For 13 films with (11-20) faces, the ionisation energy, minimum direct gap and electron affinity were calculated with LAK, using VASP, and the results are collected in the following table. The geometries were not optimised in this step, having previously been relaxed with PBE.

```json
[
  {"crystal": "CaGaGeH(11-20)", "crystal structure": "P3m1", "film": "4.2 Å", "ionisation energy (eV)": 4.2, "minimum direct gap (eV)": 1.332, "electron affinity (eV)": 3.4},
  {"crystal": "NaBiTeSe(11-20)", "crystal structure": "R3m", "film": "4.4 Å", "ionisation energy (eV)": 5.0, "minimum direct gap (eV)": 2.185, "electron affinity (eV)": 3.1},
  {"crystal": "CsRbICl(11-20)", "crystal structure": "R3m", "film": "7.7 Å", "ionisation energy (eV)": 5.3, "minimum direct gap (eV)": 3.821, "electron affinity (eV)": 1.5},
  {"crystal": "Al2SbAs(11-20)", "crystal structure": "R3m", "film": "8.5 Å", "ionisation energy (eV)": 5.3, "minimum direct gap (eV)": 1.718, "electron affinity (eV)": 3.9},
  {"crystal": "B2SbAs(11-20)", "crystal structure": "P3m1", "film": "3.6 Å", "ionisation energy (eV)": 5.4, "minimum direct gap (eV)": 1.320, "electron affinity (eV)": 4.2},
  {"crystal": "Pb2SeS(11-20)", "crystal structure": "R-3m", "film": "4.3 Å", "ionisation energy (eV)": 5.0, "minimum direct gap (eV)": 2.136, "electron affinity (eV)": 3.0},
  {"crystal": "Si(11-20)", "crystal structure": "R-3", "film": "16.5 Å, H-capped", "ionisation energy (eV)": 4.6, "minimum direct gap (eV)": 0.821, "electron affinity (eV)": 3.9},
  {"crystal": "AlN(11-20)", "crystal structure": "wurtzite", "film": "9.4 Å", "ionisation energy (eV)": 6.1, "minimum direct gap (eV)": 3.529, "electron affinity (eV)": 2.6},
  {"crystal": "CdHgS2(11-20)", "crystal structure": "R3m", "film": "8.4 Å", "ionisation energy (eV)": 6.2, "minimum direct gap (eV)": 1.565, "electron affinity (eV)": 4.6},
  {"crystal": "Al2BiAs(11-20)", "crystal structure": "P3m1", "film": "10.7 Å", "ionisation energy (eV)": 4.6, "minimum direct gap (eV)": 1.242, "electron affinity (eV)": 3.6},
  {"crystal": "MgCdTe2(11-20)", "crystal structure": "R3m", "film": "4.6 Å", "ionisation energy (eV)": 5.9, "minimum direct gap (eV)": 2.757, "electron affinity (eV)": 3.1},
  {"crystal": "B2PN(11-20)", "crystal structure": "R3m", "film": "5.8 Å", "ionisation energy (eV)": 5.6, "minimum direct gap (eV)": 1.567, "electron affinity (eV)": 4.1},
  {"crystal": "Al2AsP(11-20)", "crystal structure": "P3m1", "film": "7.9 Å", "ionisation energy (eV)": 6.0, "minimum direct gap (eV)": 2.380, "electron affinity (eV)": 3.6}
]
```

- Crystals with a larger minimum direct gap tend, on the whole, to have a smaller electron affinity.
- CdHgS2(11-20) departs from this trend. Its minimum direct gap is larger than that of Si(11-20) (1.565 eV against 0.821 eV), yet its electron affinity is larger (4.6 eV against 3.9 eV).
- Another such case is that of B2PN(11-20) and Al2BiAs(11-20). The minimum direct gap of B2PN(11-20), 1.567 eV, is larger than that of Al2BiAs(11-20), 1.242 eV, whereas the electron affinity of B2PN(11-20) (4.1 eV) is larger than that of Al2BiAs(11-20) (3.6 eV).
- CsRbICl(11-20) stands at the upper end of the range, with a minimum direct gap of 3.821 eV, and Si(11-20) at the lower end, with 0.821 eV.